Listed below are the mean nearest-neighbour distance and work function of 7 films that contain strontium. All values were calculated at the PBE level, with VASP 6.6.1 used throughout.

| crystal | crystal structure | film | mean nearest-neighbour distance (Å) | work function (eV) |
|---|---|---|---|---|
| SrMg2(10-10) | P6_3/mmc | 5.6 Å | 3.27 | 2.71 |
| BaSrMg2(010) | Cm | 6.1 Å | 3.31 | 2.71 |
| SrAg2(110) | – | 8 Å, Ag at the surface | 2.96 | 3.24 |
| Sr3La3Se2I10(001) | – | 9 Å, Se at the surface | 3.15 | 3.48 |
| SrZrGaSb(010) | Amm2 | 8.4 Å | 2.88 | 3.55 |
| Sr2Ag2PbAs(11-20) | P-6m2 | 4.7 Å | 2.89 | 3.61 |
| Sr2AgO4(001) | I4/mmm | 6.2 Å | 2.24 | 4.08 |

Crystals with a larger work function tend to have a smaller mean nearest-neighbour distance. Not every pair fits. For Sr3La3Se2I10(001) the work function is 3.48 eV and the mean nearest-neighbour distance is 3.15 Å. For SrAg2(110) they are 3.24 eV and 2.96 Å. The mean nearest-neighbour distance of Sr3La3Se2I10(001) is larger, although its work function is larger. For the 3 entries that contain silver, the work function averages 3.64 eV. The remaining entries average 3.11 eV.